# Calculated maximum atomic spin moment and gap between filled and empty levels for point defects in crystals that contain beryllium

For 9 point defects in crystals that contain beryllium I calculated the maximum atomic spin moment and gap between filled and empty levels with PBE, using Quantum ESPRESSO, and collected the results below.

```
crystal	crystal structure	defect	max. spin moment of an atom (μB)	gap between filled and empty levels (eV)
KBe2BO3F2	R32	Si-doped, cell of 36 atoms	0.092	1.79
ZnBe3O4	Amm2	N-doped, cell of 32 atoms	0.473	0.73
MgBe3O4	Cm	Be vacancy (site 3 of 3), cell of 31 atoms	0.417	0.65
BeSO4	I-4	Be vacancy, cell of 29 atoms	0.238	0.27
RbBe2BO3F2	R32	Be vacancy, cell of 35 atoms	0.322	0.06
Zn3BeO4	Cm	8.33% Cu	0.545	0.00
ZnBeS2	P3m1	Be-on-S antisite (next to 3 Be and 1 Zn), −3% biaxial strain in the (0001) plane, cell of 36 atoms	0.318	0.00
Be4TeO7	F-43m	Be vacancy, cell of 47 atoms	0.216	0.00
BeO	wurtzite	Be vacancy, +2.4% biaxial strain in the (0001) plane, cell of 35 atoms	0.307	0.00
```

Gap between filled and empty levels and maximum atomic spin moment show no clear connection in this set of crystals.